The density, net spin moment per atom, formation energy and mean nearest-neighbour distance of crystals of four elements

For a first look at crystals of four elements, the table shows the density, net spin moment per atom, formation energy and mean nearest-neighbour distance of 10 of them, as calculated with PBEsol in VASP 6.6.1.

| crystal | structure | density (g/cm³) | net moment per atom (μB) | formation energy (eV/atom) | mean nearest-neighbour distance (Å) |
|---|---|---|---|---|---|
| Nb2Co7WMo3 | R3m | 10.9 | 0.1 | -0.1141 | 2.465 |
| Fe2NiPdB2 | Cm | 8.7 | 0.7 | -0.2022 | 2.109 |
| Ca3TiNiO6 | R-3c | 4.2 | 0.2 | -2.6789 | 2.061 |
| GdFeCoGe2 | I-4m2 | 8.9 | 1.4 | -0.6209 | 2.461 |
| Sc2AlFeO6 | Fm-3m | 4.7 | 0.1 | -2.4678 | 1.956 |
| Fe7CoNi5Pt | P4mm | 9.9 | 1.7 | -0.0315 | 2.479 |
| Hf2Ti2CrN5 | I4mm | 9.4 | 0.2 | -1.6621 | 2.092 |
| Hf2TiVO8 | Cm | 6.2 | 0.1 | -3.1600 | 1.887 |
| Li4Fe3CoS8 | R-3m | 3.8 | 0.2 | -0.7611 | 2.338 |
| VW2MoO10 | Cm | 6.3 | 0.1 | -2.1725 | 1.881 |

Of all the crystals in the table, Nb2Co7WMo3 has the highest density, 10.9 g/cm³, and Li4Fe3CoS8 has the lowest, 3.8 g/cm³. There is a tendency here: a higher formation energy usually goes along with a higher density. Li4Fe3CoS8 and Hf2TiVO8 go against this. With -0.7611 eV/atom, Li4Fe3CoS8 has the higher formation energy (for Hf2TiVO8 it is -3.1600 eV/atom), but the density of Li4Fe3CoS8, 3.8 g/cm³, is lower than that of Hf2TiVO8, 6.2 g/cm³. If you take only the 4 crystals that contain oxygen, their density averages 5.3 g/cm³, compared with 8.6 g/cm³ for the rest.